The maximum atomic spin moment and gap between filled and empty levels given here for 20 point defects in crystals that contain nitrogen come from HSE06@PBE calculations in GPAW 26.7.0. The crystal structures were relaxed beforehand with PBE.

```
crystal       crystal structure                                      defect  max. spin moment of an atom (μB)  gap between filled and empty levels (eV)
AlGa5N6                    P31m  Ga vacancy (site 2 of 2), cell of 35 atoms                             0.242                                      0.45
Si3N4                      P31c   N vacancy (site 1 of 4), cell of 27 atoms                             0.208                                      1.21
AlGaInN3                   P3m1            N interstitial, cell of 37 atoms                             0.224                                      1.64
Si2N2O                   Cmc2_1                 N vacancy, cell of 29 atoms                             0.179                                      1.67
BaSiN2                     Cmce                   C-doped, cell of 32 atoms                             0.184                                      1.36
MgZnSi2N4                    Pc   N vacancy (site 4 of 4), cell of 31 atoms                             0.164                                      1.10
NaLiSi2Ge2N6                 Cm                                     8.33% C                             0.232                                      2.11
ZnAl6SiN8                    Pm                   C-doped, cell of 32 atoms                             0.171                                      1.50
SiGe5N8                     I-4            N interstitial, cell of 29 atoms                             0.182                                      1.47
Ge3N4                      P31c                   C-doped, cell of 28 atoms                             0.253                                      2.49
AlN                    wurtzite                 N vacancy, cell of 47 atoms                             0.110                                      0.86
AlBN2                      P3m1                  Pb-doped, cell of 36 atoms                             0.147                                      1.13
BN                            –                              6.25% C, sheet                             0.188                                      2.02
Si3Ge3N8                     Cc                  Sb-doped, cell of 28 atoms                             0.164                                      1.08
NaNO3                      R-3c                  Hg-doped, cell of 40 atoms                             0.344                                      1.04
Si5GeN8                      Pm                   O-doped, cell of 28 atoms                             0.223                                      1.31
Al2Ga3InN6                   Cm            N interstitial, cell of 25 atoms                             0.218                                      2.02
B4PN3                        Cm                   O-doped, cell of 32 atoms                             0.136                                      1.15
Li16Nb2N8O                  R-3                   S-doped, cell of 27 atoms                             0.261                                      0.82
Ge2N2O                   Cmc2_1                Ge vacancy, cell of 29 atoms                             0.436                                      1.80
```

Of these crystals, C-doped Ge3N4 has the largest gap between filled and empty levels, at 2.49 eV, and the Ga vacancy in AlGa5N6 the smallest gap between filled and empty levels, at 0.45 eV. The gap between filled and empty levels and the maximum atomic spin moment show no clear relation in this table.